**Outward shift of the neighbours, maximum shift of a host atom, defect formation energy and gap between filled and empty levels for point defects in crystals that contain nitrogen**

The outward shift of the neighbours, maximum shift of a host atom, defect formation energy and gap between filled and empty levels given here for 10 point defects in crystals that contain nitrogen come from PBEsol calculations in Quantum ESPRESSO.

| crystal | crystal structure | defect | mean outward shift of neighbours (Å) | max. shift of a host atom (Å) | defect formation energy (eV) | gap between filled and empty levels (eV) |
|---|---|---|---|---|---|---|
| Si2GeN4 | Cc | Si vacancy (site 2 of 2), cell of 27 atoms | 0.168 | 0.265 | 10.45 | 0.000 |
| YScInN3 | P3m1 | Y vacancy, cell of 23 atoms | 0.138 | 0.164 | 8.61 | 0.000 |
| Y3Sc5N8 | Pmm2 | N vacancy (site 4 of 6), cell of 31 atoms | 0.107 | 0.129 | 3.30 | 0.000 |
| Si5GeN8 | Pm | Ge-on-Si antisite (site 4 of 5), cell of 28 atoms | 0.076 | 0.088 | 2.51 | 3.895 |
| Si3Ge3N8 | R-3m | Ge-on-Si antisite (4-fold site), cell of 28 atoms | 0.066 | 0.077 | 2.00 | 1.827 |
| Y2Sc3N5 | C2/m | Y-on-Sc antisite (site 2 of 2), cell of 30 atoms | 0.066 | 0.067 | 0.54 | 0.000 |
| Ga3AlN4 | P-43m | Ga-on-Al antisite, cell of 32 atoms | 0.048 | 0.048 | 1.75 | 2.197 |
| Al2Ga3N5 | Cm | Al-on-Ga antisite (site 3 of 3), cell of 30 atoms | -0.049 | 0.051 | -1.74 | 2.644 |
| ScAlInN3 | P3m1 | Sc-on-In antisite (site 1 of 2), cell of 36 atoms | -0.056 | 0.059 | -3.65 | 1.411 |
| Cu3N | ReO3 type | N vacancy, cell of 31 atoms | -0.107 | 0.107 | 1.19 | 0.000 |

Of these crystals, the Si vacancy in Si2GeN4 has the highest defect formation energy, at 10.45 eV, and the Sc-on-In antisite in ScAlInN3 the lowest defect formation energy, at -3.65 eV. Defect formation energy and outward shift of the neighbours tend to rise together: a higher defect formation energy mostly means a larger outward shift of the neighbours. Against this, the N vacancy in Cu3N has a higher defect formation energy than the Al-on-Ga antisite in Al2Ga3N5 (1.19 eV against -1.74 eV) but a smaller outward shift of the neighbours (-0.107 Å against -0.049 Å). Crystals that contain aluminium (3 in the table) average -1.21 eV in defect formation energy, the remaining ones 4.09 eV.

Defect energies are for neutral defects, with atoms exchanged with the pure elements.